Band gap and elastic constant C44 of crystals that contain oxygen

The table covers 7 crystals that contain oxygen. Its columns give the band gap and elastic constant C44, as calculated with PBEsol in VASP 6.6.1.

| crystal | structure | band gap (eV) | C44 (GPa) |
|---|---|---|---|
| LiTiO2 | P4/mmm | 0.0 | 139.5 |
| RhO2 | rutile | 0.0 | 116.4 |
| ScAlBi2O6 | P-6m2 | 1.1 | 81.8 |
| NaBiO3 | R3c | 0.5 | 67.2 |
| LaPO4 | I4_1/amd | 5.0 | 46.4 |
| YClO | P4/nmm | 4.9 | 30.1 |
| BaSO4 | F-43m | 4.5 | 28.4 |

The band gap and the elastic constant C44 tend to move in opposite directions. A larger band gap usually goes with a lower elastic constant C44. LaPO4 and BaSO4 are an exception. LaPO4 has the larger band gap (5.0 eV against 4.5 eV). Yet its elastic constant C44 is higher, at 46.4 GPa against 28.4 GPa. PBEsol usually gives band gaps that are smaller than those found by measurement.